# Density, minimum direct gap and mean nearest-neighbour distance across crystals that contain copper

Below are the density, minimum direct gap and mean nearest-neighbour distance of 12 crystals that contain copper. None of these numbers are measured. They come from r2SCAN calculations done in the unnamed code. The mean atomic mass is listed for reference. It is fixed by the formula rather than computed.

```
crystal,structure,density (g/cm³),mean atomic mass (u),minimum direct gap (eV),mean nearest-neighbour distance (Å)
CuBS2,I-42d,4.1,35,1.95,2.0271
Cu2GeS3,Cc,4.5,49,0.43,2.2468
ZnCu2SiSe2S2,C2,4.7,55,1.24,2.2484
CaCu2SiSeS3,Cm,3.8,46,2.09,2.2642
TiZnCu2S4,Pmn2_1,4.1,46,1.10,2.2914
MgCu2SnS4,I-42m,4.0,50,0.62,2.3431
NaLiCu2Se2,Immm,3.4,52,1.22,2.4078
Sr2Cu2SeSF2,P4mm,5.4,56,1.89,2.4442
CsCu3S2,C2/m,5.5,65,1.00,2.4696
LiCuIBr,P3m1,4.3,69,2.21,2.5315
BaCu2S2,I4/mmm,5.7,66,0.74,2.5655
CaCu2Se2,P-3m1,5.5,65,1.17,2.5727
```

In most cases, a crystal whose density is higher also has a mean atomic mass that is higher. The trend does not hold everywhere. CuBS2 has a higher density than NaLiCu2Se2 (4.1 g/cm³ vs. 3.4 g/cm³), and still its mean atomic mass (35 u) is lower than that of NaLiCu2Se2 (52 u). Comparing the two, NaLiCu2Se2 has the heavier atoms but the lower density. That is because its volume per atom of 25.74 Å³ is larger than the 14.06 Å³ of CuBS2, and density is the mean atomic mass divided by this volume. LiCuIBr and Sr2Cu2SeSF2 break the pattern as well. Although Sr2Cu2SeSF2 has the higher density (5.4 g/cm³, compared with 4.3 g/cm³ for LiCuIBr), its mean atomic mass of 56 u is lower than the 69 u of LiCuIBr. The volume per atom explains why LiCuIBr is less dense than Sr2Cu2SeSF2 despite its heavier atoms. In LiCuIBr it is 26.73 Å³, in Sr2Cu2SeSF2 it is 17.46 Å³, and density is mean atomic mass divided by that volume. Of all the entries, BaCu2S2 comes out with the highest density (5.7 g/cm³) and NaLiCu2Se2 with the lowest (3.4 g/cm³).